## Computed lattice parameter b, lattice parameter c and estimated Vickers hardness across crystals of space group P1

For 11 crystals of space group P1, the table gives the lattice parameter b, lattice parameter c and estimated Vickers hardness. These are calculated values, obtained with PET-OMat-S in UPET.

<table>
<tr><th>crystal</th><th>b (Å)</th><th>c (Å)</th><th>estimated Vickers hardness (GPa)</th></tr>
<tr><td>AlGa10InSb8As4</td><td>9.6359</td><td>9.6470</td><td>4.4</td></tr>
<tr><td>Al3Ga2In3As2P6</td><td>7.7728</td><td>8.0924</td><td>5.7</td></tr>
<tr><td>Al6GaBP8</td><td>7.6250</td><td>7.6253</td><td>8.0</td></tr>
<tr><td>Al5Ga2InAs2P6</td><td>7.6194</td><td>7.9321</td><td>6.3</td></tr>
<tr><td>AlGa3Sb2As2</td><td>7.3329</td><td>8.4772</td><td>4.8</td></tr>
<tr><td>Al2In4As5P</td><td>7.3295</td><td>7.3308</td><td>4.6</td></tr>
<tr><td>Al2InB3Sb5As</td><td>6.9799</td><td>7.1955</td><td>5.4</td></tr>
<tr><td>AlGa4InAs3P3</td><td>6.9757</td><td>6.9868</td><td>5.8</td></tr>
<tr><td>Al2Ga4As3P3</td><td>6.8863</td><td>6.8945</td><td>6.5</td></tr>
<tr><td>Si8Ge3Sn</td><td>6.8832</td><td>6.8880</td><td>7.6</td></tr>
<tr><td>Ga6As3PN2</td><td>6.4560</td><td>6.4807</td><td>8.0</td></tr>
</table>

The 3 crystals that contain antimony have a mean estimated Vickers hardness of 4.9 GPa. The others average 6.6 GPa. Looking down the table, you will see that a smaller lattice parameter c mostly comes with a higher estimated Vickers hardness, although not in every case. Compare Al3Ga2In3As2P6 with Al2In4As5P. The estimated Vickers hardness is 5.7 GPa for Al3Ga2In3As2P6 and 4.6 GPa for Al2In4As5P, so Al3Ga2In3As2P6 has the higher estimated Vickers hardness. Even so, its lattice parameter c is larger: 8.0924 Å against 7.3308 Å. Al6GaBP8 is another exception. Its estimated Vickers hardness is higher than that of AlGa4InAs3P3 (8.0 GPa against 5.8 GPa), yet its lattice parameter c, at 7.6253 Å, is larger than the 6.9868 Å of AlGa4InAs3P3.